Here are 10 crystals that contain magnesium. Their minimum direct gap and refractive index at 589 nm were calculated with r2SCAN in VASP.

| crystal | minimum direct gap (eV) | refractive index at 589 nm |
|---|---|---|
| MgSiO3 (Cmcm) | 6.0 | 1.762 |
| Mg3ZnS4 (P-43m) | 3.6 | 2.173 |
| Mg3ZnSe4 (P-43m) | 2.8 | 2.341 |
| Mg4ZnHgO6 (P-3m1) | 1.5 | 2.364 |
| CaMg2SbN (P4/mmm) | 0.5 | 3.455 |
| MgGeP2 (I-42d) | 1.7 | 3.495 |
| MgBe3Ge4P8 (C2) | 1.4 | 3.621 |
| Mg2SiSnAs4 (I-4) | 1.6 | 3.973 |
| Mg4ZnHgAs4 (P3m1) | 0.5 | 4.291 |
| MgSn2SeS2 (I4/mmm) | 1.0 | 4.517 |

MgSn2SeS2 tops the table in refractive index at 589 nm with 4.517, while MgSiO3 sits at the bottom with 1.762. The refractive index at 589 nm and the minimum direct gap tend to move in opposite directions: higher refractive index at 589 nm, smaller minimum direct gap. One exception is Mg2SiSnAs4. Its refractive index at 589 nm is higher than that of CaMg2SbN (3.973 vs 3.455), but its minimum direct gap is larger (1.6 eV vs 0.5 eV).